### Computed band gap and ionisation energy for films that contain indium

For 9 films that contain indium, we calculated the band gap and ionisation energy. The calculations used HSE06@PBE and were carried out in GPAW. The atomic positions and cells come from an earlier relaxation with PBEsol.

| crystal | crystal structure | film | band gap (eV) | ionisation energy (eV) |
|---|---|---|---|---|
| InAlSb2(110) | I-42d | 4.5 Å | 1.79 | 5.25 |
| AlGaInAs3(010) | Imm2 | 6.2 Å | 0.77 | 5.36 |
| Ga2InAs2P(100) | I-4m2 | 4.0 Å | 1.87 | 5.37 |
| In2AsP(11-20) | R3m | 8.5 Å | 1.65 | 5.39 |
| In2TeS(100) | Pmn2_1 | 8.4 Å | 1.42 | 5.70 |
| Al2InP3(11-20) | P3m1 | 7.9 Å | 2.08 | 6.04 |
| AlGa3In2N6(10-10) | P31m | 9.9 Å | 2.37 | 6.25 |
| AlGa2InS6(010) | Cm | 5.5 Å | 2.73 | 6.71 |
| Cs2InAgF6(110) | Fm-3m | 9.6 Å | 4.22 | 7.65 |

The band gap is largest for Cs2InAgF6(110) (4.22 eV) and smallest for AlGaInAs3(010) (0.77 eV). There is a clear tendency here. The band gap is usually larger when the ionisation energy is higher.

In2TeS(100) and InAlSb2(110) go against this tendency. In2TeS(100) has the higher ionisation energy, 5.70 eV against 5.25 eV. Yet its band gap is smaller, 1.42 eV against 1.79 eV. On average, the band gap is 1.43 eV for the 3 crystals that contain arsenic. For the rest, it is 2.44 eV.